Data brief: elastic constant C11, elastic constant C12 and band gap of crystals that contain sulfur

For each of 15 crystals that contain sulfur, the table gives the elastic constant C11, elastic constant C12 and band gap as calculated with PBEsol in GPAW.

```
crystal            C11 (GPa)  C12 (GPa)  band gap (eV)
K3SbS4 (I-43m)         40.25          6           2.12
VBS4 (I-4)             33.46          7           0.52
Na3PS4 (I-43m)         50.74         14           2.12
RbLiS (P6_3/mmc)       59.34         17           2.43
Mg3Te2S (I-4m2)        65.72         28           2.04
Pb3Se2S (P-3m1)        95.91         29           0.00
PbSnS2 (R-3m)         103.14         30           0.00
MgHg2Te2S (P3m1)       64.73         35           0.00
AgGaS2 (P-4m2)        110.27         41           0.48
LiY3Se2S3 (P-62m)      56.96         49           2.14
Zn6TeS5 (P31m)        117.39         55           1.70
AgGaS2 (P3m1)         122.87         60           0.69
Y4As2S3 (P-6m2)       116.68         61           0.00
CaYAsS (P4/mmm)       132.23         63           0.00
CaAl2S4 (spinel)       81.83         73           2.39
```

Where the elastic constant C11 is higher, the elastic constant C12 is mostly higher too. Compare Pb3Se2S with LiY3Se2S3: the elastic constant C11 is 95.91 GPa against 56.96 GPa, so higher for Pb3Se2S, while the elastic constant C12 of Pb3Se2S is lower, 29 GPa against 49 GPa. Similarly, Zn6TeS5 has a higher elastic constant C11 than CaAl2S4, at 117.39 GPa compared with 81.83 GPa, while its elastic constant C12 is lower, at 55 GPa compared with 73 GPa. CaYAsS has the highest elastic constant C11 (132.23 GPa), while VBS4 has the lowest elastic constant C11 (33.46 GPa).